For 14 crystals that contain titanium, the mean nearest-neighbour distance and density were calculated with SevenNet-0+D3(BJ) using SevenNet, and the results are collected in the table below. The column for the mean atomic mass is derived from the formula of each crystal rather than from the calculations.

| crystal | structure | mean nearest-neighbour distance (Å) | mean atomic mass (u) | density (g/cm³) |
|---|---|---|---|---|
| Hf3TiS8 | P2/m | 2.49 | 70.0 | 5.64 |
| KLaTi2O6 | P4/mmm | 2.10 | 37.0 | 5.13 |
| Cs2TiBr2Cl4 | Imm2 | 2.69 | 68.4 | 3.57 |
| HfTi3O8 | C222 | 1.95 | 37.5 | 5.12 |
| BaTi2PbO6 | I4mm | 2.05 | 53.6 | 6.85 |
| Hf2TiSiO8 | Pm | 1.92 | 46.7 | 7.18 |
| TiSi3O8 | R-3m | 1.63 | 21.7 | 1.91 |
| HfTiN2Cl2 | P2_1/m | 2.18 | 54.2 | 5.06 |
| ZrTiO4 | C2/m | 1.98 | 33.8 | 4.29 |
| Mg2TiSiO6 | R3 | 1.86 | 22.1 | 3.84 |
| Sr2TiSnO6 | Fm-3m | 2.14 | 43.8 | 5.67 |
| TiSiO4 | P-6m2 | 1.67 | 23.3 | 1.86 |
| Ba2HfTiO6 | P4/mmm | 2.19 | 59.7 | 7.19 |
| Sr2HfTiO6 | Fm-3m | 2.15 | 49.8 | 6.38 |

- The largest mean nearest-neighbour distance in the table belongs to Cs2TiBr2Cl4, at 2.69 Å, while the smallest is that of TiSi3O8, at 1.63 Å.
- On the whole, the mean atomic mass is higher where the mean nearest-neighbour distance is larger.
- KLaTi2O6 departs from this tendency: its mean nearest-neighbour distance is larger than that of Hf2TiSiO8 (2.10 Å against 1.92 Å), yet its mean atomic mass is lower (37.0 u against 46.7 u).
- A further exception is found for Sr2TiSnO6 and BaTi2PbO6. Although Sr2TiSnO6 has the larger mean nearest-neighbour distance (2.14 Å against 2.05 Å), its mean atomic mass of 43.8 u is lower than that of BaTi2PbO6, which is 53.6 u.

These results do not indicate whether all of the crystals can be made. Some of them remain purely theoretical.